# Computed bulk modulus and lattice parameter a of crystals of space group Pnnm

The table lists the bulk modulus and lattice parameter a of 9 crystals of space group Pnnm, calculated with PBEsol in GPAW 26.7.0.

```
crystal	bulk modulus (GPa)	a (Å)
FeAs2	159.61	5.2594
OsP2	228.44	5.0983
FeSe2	138.66	4.7311
RuP2	207.41	5.1098
PtGe2	132.63	5.7797
FeP2	200.32	4.9361
RuSe2	149.53	4.8438
RuAs2	169.22	5.4325
OsAs2	185.27	5.4247
```

In this table, lattice parameter a and bulk modulus show no clear relation. Bulk modulus: maximum 228.44 GPa (OsP2), minimum 132.63 GPa (PtGe2). The 3 crystals that contain phosphorus have a mean bulk modulus of 212.06 GPa, the others one of 155.82 GPa.